Here we look at 10 crystals that contain strontium. For each one, the table gives the volume per atom, band gap, formation energy and effective electron mass, calculated with LDA using ABINIT 10.8.3.

| crystal | volume per atom (Å³) | band gap (eV) | formation energy (eV/atom) | electron mass (mₑ) |
|---|---|---|---|---|
| SrMo2PbO8 (I-4) | 13.90 | 2.7 | −2.47 | 1.68 |
| SrCaZr2O6 (Imm2) | 12.93 | 3.7 | −3.66 | 0.70 |
| BaSrHfTiO6 (Pmm2) | 12.76 | 2.5 | −3.66 | 0.60 |
| BaSrZrTiO6 (Pmm2) | 13.01 | 2.5 | −3.58 | 0.59 |
| SrCaO2 (R-3m) | 14.57 | 3.2 | −3.20 | 0.51 |
| SrCaS2 (R-3m) | 23.56 | 2.0 | −2.34 | 0.38 |
| SrZr2PbO6 (Fm-3m) | 13.80 | 3.0 | −3.17 | 0.36 |
| SrHf2PbO6 (Fm-3m) | 13.34 | 3.2 | −3.32 | 0.36 |
| SrCaTe2 (R-3m) | 32.26 | 1.3 | −1.75 | 0.32 |
| SrHfS3 (cubic perovskite) | 23.03 | 0.4 | −1.84 | 0.19 |

Taking the mean formation energy over the 7 crystals that contain oxygen gives −3.29 eV/atom. For the remaining crystals, the mean is −1.98 eV/atom. In this table, a larger volume per atom mostly comes with a higher formation energy. We should read this as a tendency, since not every pair of crystals follows it. One exception is given by SrCaO2 and SrMo2PbO8, with values of volume per atom of 14.57 Å³ and 13.90 Å³ and values of formation energy of −3.20 eV/atom and −2.47 eV/atom. Here the crystal with the larger volume per atom, SrCaO2, has the lower formation energy.